The minimum direct gap and formation energy of crystals that contain oxygen from calculation

The calculations used PBEsol as implemented in Quantum ESPRESSO. They were carried out for 11 crystals that contain oxygen. The table gives the resulting minimum direct gap and formation energy. The mean atomic mass was taken from the formula. The calculations do not affect it.

| crystal | minimum direct gap (eV) | formation energy (eV/atom) | mean atomic mass (u) |
|---|---|---|---|
| Zn2Ga2CdO6 (R3m) | 0.27 | -1.54 | 43.51 |
| KAgO2 (P2_1/c) | 0.84 | -0.64 | 44.74 |
| MgZnCdO3 (Cmc2_1) | 0.93 | -1.71 | 41.68 |
| KAgH2O2 (Pm) | 1.10 | -0.90 | 30.16 |
| NbCuO3 (R-3) | 1.20 | -1.93 | 40.89 |
| LaHfNO2 (Pmma) | 1.27 | -2.83 | 72.68 |
| SrCaTiSnO6 (P4mm) | 2.40 | -2.73 | 39.03 |
| MgTaNbO6 (P4_2nm) | 2.58 | -2.86 | 43.79 |
| Ba3ZrSn2O9 (P-3m1) | 2.94 | -2.66 | 58.98 |
| LiGaO2 (P4_12_12) | 3.30 | -2.06 | 27.17 |
| SiO2 (P6_222) | 5.80 | -2.87 | 20.03 |

The table shows a tendency. A larger minimum direct gap usually comes with a lower formation energy. An exception appears with LiGaO2 and LaHfNO2. With 3.30 eV, LiGaO2 has the larger minimum direct gap, while LaHfNO2 has 1.27 eV. The formation energy of LiGaO2, -2.06 eV/atom, is higher than the -2.83 eV/atom of LaHfNO2. Sorted by minimum direct gap, the table starts with Zn2Ga2CdO6 at 0.27 eV. It ends with SiO2 at 5.80 eV.